Calculated density, minimum direct gap and volume per atom of crystals that contain tin

The table lists the density, minimum direct gap and volume per atom of 15 crystals that contain tin, which we calculate with PBEsol in CP2K. Unlike the other columns, the mean atomic mass follows directly from the formula.

```
crystal                density (g/cm³)  minimum direct gap (eV)  mean atomic mass (u)  volume per atom (Å³)
Ti3SnO8 (P-4)                      2.3                      3.5                  32.5                23.980
Si3SnO8 (P3m1)                     2.3                      3.0                  27.6                19.846
Ti3SnS8 (P-4)                      2.9                      1.4                  43.2                24.677
Cs2Sn2BrCl5 (I4/mmm)               3.5                      0.5                  76.0                35.589
Si5GeSnC5 (R3)                     4.2                      2.2                  32.7                12.857
Ti3SnSe8 (P-4)                     4.4                      0.9                  74.5                28.061
CaTi2SnO6 (P4mm)                   4.8                      2.6                  35.1                12.188
Sr2TiSnO6 (C2/m)                   5.7                      2.8                  43.8                12.731
AuSn2PO6 (Pmm2)                    6.7                      0.4                  56.1                14.000
SiSn3O8 (R-3)                      6.8                      0.8                  42.7                10.490
Sr2SnPbO6 (C2/m)                   6.9                      1.1                  59.7                14.464
HfSiSn2O8 (Immm)                   7.0                      1.7                  47.7                11.378
SnPbO3 (P4mm)                      8.6                      1.5                  74.8                14.364
Sn2Pb3O7 (I4/mmm)                  8.9                      1.9                  80.9                15.058
TiPtSn (half-Heusler)             10.1                      1.5                 120.6                19.884
```

Down the group, the density grows step by step: Ti3SnO8 2.3 g/cm³, Ti3SnS8 2.9 g/cm³, Ti3SnSe8 4.4 g/cm³. As a tendency, the table pairs a higher density with a higher mean atomic mass.

SiSn3O8 and Cs2Sn2BrCl5 go against this tendency. The density of SiSn3O8 is higher (6.8 g/cm³ against 3.5 g/cm³), yet its mean atomic mass is lower (42.7 u against 76.0 u). For Cs2Sn2BrCl5 the mean atomic mass is higher than for SiSn3O8, yet the density is lower. This follows from the volume per atom, 35.589 Å³ against 10.490 Å³. The 3 crystals that contain lead have a mean density of 8.1 g/cm³, the others one of 5.1 g/cm³.